We calculated the mean nearest-neighbour distance and lattice thermal conductivity at 300 K of 9 crystals of space group P-4m2 that contain selenium. The method was PBEsol, and the program was VASP. The results are in the table.

| crystal | mean nearest-neighbour distance (Å) | lattice thermal conductivity at 300 K (W/(m K)) |
|---|---|---|
| MgHgSe2 | 2.594 | 2 |
| Cd2SeS | 2.561 | 9 |
| MgZnSe2 | 2.483 | 13 |
| Zn3CdSe4 | 2.470 | 8 |
| Zn2SeS | 2.361 | 18 |
| BeCdSe2 | 2.356 | 10 |
| MgBeSe2 | 2.340 | 21 |
| Be2TeSe | 2.298 | 54 |
| ZnBeSe2 | 2.295 | 23 |

A higher lattice thermal conductivity at 300 K generally went with a smaller mean nearest-neighbour distance. This was a tendency, not a strict rule. An exception appeared with Cd2SeS. Its lattice thermal conductivity at 300 K of 9 W/(m K) exceeded the 8 W/(m K) of Zn3CdSe4. Its mean nearest-neighbour distance of 2.561 Å was nonetheless larger than that of Zn3CdSe4, which was 2.470 Å. The mean lattice thermal conductivity at 300 K was 27 W/(m K) for the 4 crystals that contain beryllium. It was 10 W/(m K) for all other crystals. The lattice thermal conductivity at 300 K was highest for Be2TeSe (54 W/(m K)) and lowest for MgHgSe2 (2 W/(m K)).